## Results for point defects in crystals that contain silicon: change in volume per atom and distance to the site's neighbours

For 19 point defects in crystals that contain silicon, change in volume per atom and distance to the site's neighbours were calculated with LDA using VASP. The results are given below.

```
crystal,crystal structure,defect,change in volume (%),mean distance to neighbours (Å)
WSi2,I4/mmm,"Ge-doped, cell of 27 atoms",2.14,2.6794
SiGeO4,Cmmm,"B-doped, cell of 24 atoms",-0.44,1.9282
BaSi2,CdI2 type,25% Sc,-6.66,3.0080
ZrPtSi2,Pmn2_1,6.25% As,0.85,2.7194
NbNiSi,half-Heusler,25% Co,-0.51,2.3992
Zr5SiSb3,P6_3/mcm,16.7% Sn,0.14,3.1562
Si5Ge7,Cm,20% In,4.43,2.5641
Si3SnO8,C2/m,"Al-doped, cell of 36 atoms",1.16,1.8899
SiGe9,R3m,11.1% P,-0.91,2.3627
Fe5SiB2,I4/mcm,5% Mn,-0.01,2.1572
Si,diamond,"Ru-doped, cell of 54 atoms",-0.28,2.2971
CoSi,CsCl type,12.5% In,9.76,2.5973
Pt5SiSb,P4/mmm,20% Ir,-1.12,2.4414
SiGe5N8,I-4,12.5% O,2.83,1.9263
SiGe4,C2/m,16.7% As,1.24,2.4917
SnSiO4,Pc,"Al-doped, cell of 24 atoms",-1.46,1.7928
Si7Ge,R3m,"Al-doped, cell of 32 atoms",0.51,2.4049
Ta3VSi4,Pmm2,16.7% W,-0.90,2.7622
CoNiSi4,R-3m,6.25% As,1.49,2.5475
```

Sorting the entries by distance to the site's neighbours does not produce any clear trend in change in volume per atom. The distance to the site's neighbours ranges from 1.7928 Å for Al-doped SnSiO4 to 3.1562 Å for Zr5SiSb3 with 16.7% Sn. The distance to the site's neighbours of CoSi with 12.5% In (2.5973 Å) is close to that of CoNiSi4 with 6.25% As (2.5475 Å), while their changes in volume per atom are 9.76 % and 1.49 %. The 3 crystals that contain oxygen have a mean distance to the site's neighbours of 1.8703 Å. For the others the mean is 2.5322 Å.